Table of electron mean free path at 300 K and volume per atom for crystals with the fluorite structure

Below are the electron mean free path at 300 K and volume per atom of 11 crystals with the fluorite structure. Every value was computed with PBEsol using the unnamed code.

```
crystal  electron mean free path at 300 K (nm)  volume per atom (Å³)
PtSn2                                     13.7                 22.44
NiSi2                                     13.4                 13.04
CuSn2                                     12.0                 21.74
LuH2                                      11.8                 10.16
ScH2                                      11.6                  8.79
ZnIn2                                     11.4                 22.93
CoSi2                                     10.8                 12.49
IrSn2                                      8.1                 21.32
NbH2                                       7.6                  7.69
VH2                                        6.0                  6.02
MoH2                                       3.1                  6.95
```

The volume per atom and the electron mean free path at 300 K go roughly together in this table, in that a larger volume per atom usually comes with a longer electron mean free path at 300 K. Comparing ZnIn2 and NiSi2 shows an exception. The volume per atom is larger for ZnIn2 (22.93 Å³) than for NiSi2 (13.04 Å³). The electron mean free path at 300 K, however, is shorter for ZnIn2 (11.4 nm) than for NiSi2 (13.4 nm). The mean volume per atom is 7.92 Å³ for the 5 crystals that contain hydrogen and 18.99 Å³ for all the others. In this set, VH2 has the smallest volume per atom, at 6.02 Å³, and ZnIn2 the largest volume per atom, at 22.93 Å³.